### Crystals that contain tin: band gap and formation energy

rev-vdW-DF2 calculations in Quantum ESPRESSO 7.5 gave the band gap and formation energy listed here for 8 crystals that contain tin.

```
crystal       structure  band gap (eV)  formation energy (eV/atom)
Si6Ge3Sn2C5        P3m1          0.000                      0.2665
Sc2SnTe4           R-3m          0.000                     −0.9423
PtWSnTe6           P3m1          0.000                     −0.0196
VMoSn2Se8          P2/m          0.000                     −0.3888
SnAsSe3             R-3          0.224                     −0.1310
TiSn4Se2S8         P3m1          0.273                     −0.6321
Sn5Se6S4          P-3m1          0.363                     −0.3938
Sn3Bi6Te11Se         Cm          0.385                     −0.2608
```

These data show no clear trend of band gap with formation energy. The 5 crystals that contain selenium average 0.249 eV in band gap, the others 0.000 eV.